**Project table of point defects in crystals that contain silicon with defect formation energy, outward shift of the neighbours and density of states near the Fermi level**

For this entry we calculated the defect formation energy, outward shift of the neighbours and density of states near the Fermi level of 8 point defects in crystals that contain silicon, using r2SCAN as implemented in the unnamed code.

\begin{tabular}{lrrrrr}
\hline
crystal & crystal structure & defect & defect formation energy (eV) & mean outward shift of neighbours (Å) & DOS within 0.4 eV of the Fermi level (states/eV per atom) \\
\hline
Ti8Si7Ge & Pmmm & Si vacancy (site 1 of 5), cell of 31 atoms & 2.02 & -0.03 & 0.613 \\
CoNi3Si8 & P4/mmm & Co vacancy, cell of 47 atoms & 3.48 & -0.08 & 0.222 \\
Si2GeSnC2 & P3m1 & C vacancy (next to 1 Si), cell of 23 atoms & 1.23 & -0.10 & 0.214 \\
Si5Ge3C2 & Cm & Ge vacancy (site 2 of 3), cell of 29 atoms & 2.16 & -0.30 & 0.137 \\
TaWSi4 & Cmmm & Ta-on-W antisite, cell of 36 atoms & -0.27 & 0.02 & 0.227 \\
SiGe2Pb & P3m1 & Si-on-Ge antisite (next to 1 Pb and 3 Si), cell of 32 atoms & 0.20 & -0.04 & 0.117 \\
Si9C & R3m & Si vacancy (site 8 of 9), cell of 39 atoms & 3.41 & -0.09 & 0.111 \\
Pt8Si5Ge3 & Cm & Ge-on-Si antisite (next to 1 Ge, 6 Pt and 1 Si), cell of 32 atoms & 0.39 & 0.05 & 0.240 \\
\hline
\end{tabular}

The outward shift of the neighbours ranges from -0.30 Å for the Ge vacancy in Si5Ge3C2 up to 0.05 Å for the Ge-on-Si antisite in Pt8Si5Ge3. Where the density of states near the Fermi level is higher, the outward shift of the neighbours is usually larger too. For the C vacancy in Si2GeSnC2 and the Si-on-Ge antisite in SiGe2Pb the rule breaks down. The density of states near the Fermi level is 0.214 states/eV per atom for the C vacancy in Si2GeSnC2 and 0.117 states/eV per atom for the Si-on-Ge antisite in SiGe2Pb, while the outward shift of the neighbours is -0.10 Å for the C vacancy in Si2GeSnC2 and -0.04 Å for the Si-on-Ge antisite in SiGe2Pb, so the outward shift of the neighbours of the C vacancy in Si2GeSnC2 is smaller. Averaged over the 3 crystals that contain carbon, the outward shift of the neighbours is -0.16 Å, compared with -0.02 Å for the remaining ones.